**A table of calculated lattice parameter a and minimum direct gap for crystals of the CsCl type**

For 6 crystals of the CsCl type, the lattice parameter a and minimum direct gap were computed at the PBEsol level with Quantum ESPRESSO. The values are given in the table. The column for mean atomic mass followed from the composition alone and did not depend on the calculations.

```
crystal  a (Å)  minimum direct gap (eV)  mean atomic mass (u)
MgO       2.63                     3.51                 20.15
SrO       3.08                     2.76                 51.81
CaSe      3.59                     0.61                 59.52
SrSe      3.75                     1.21                 83.30
TlBr      3.91                     1.58                142.14
BaSe      3.92                     1.26                108.15
```

The extremes of the lattice parameter a were 3.92 Å for BaSe and 2.63 Å for MgO. The data showed a general tendency for the mean atomic mass to be higher where the lattice parameter a was larger. The tendency did not hold for BaSe compared with TlBr: with a larger lattice parameter a (3.92 Å against 3.91 Å), BaSe had a lower mean atomic mass, 108.15 u against 142.14 u. The 3 crystals that contain selenium had a mean lattice parameter a of 3.75 Å, compared with 3.21 Å for the others. In the series CaSe 3.59 Å, SrSe 3.75 Å, BaSe 3.92 Å, where only one element changed down its group, the lattice parameter a grew with each step.